For 9 crystals that contain indium, mean nearest-neighbour distances were calculated with rSCAN in GPAW 26.7.0 and are tabulated below. Only the mean atomic mass is not a calculated quantity, as it is set by the formula.

```
crystal       structure  mean nearest-neighbour distance (Å)  mean atomic mass (u)
In2CS              P3m1                                2.272                    68
InC           rock salt                                2.389                    63
InCoNi             P3m1                                2.509                    77
In6SbAs2P3         P3m1                                2.598                    88
InAs           wurtzite                                2.639                    95
Ga3InSb4          P-43m                                2.687                   101
In2SbAs           P-4m2                                2.712                   107
LiIn2Rh         Heusler                                2.803                    85
InSb        zinc blende                                2.832                   118
```

The mean nearest-neighbour distance spans from 2.272 Å for In2CS to 2.832 Å for InSb. Broadly, a crystal with a higher mean atomic mass also has a larger mean nearest-neighbour distance. An exception: InAs has the higher mean atomic mass (95 u against 85 u for LiIn2Rh) but a smaller mean nearest-neighbour distance (2.639 Å against 2.803 Å).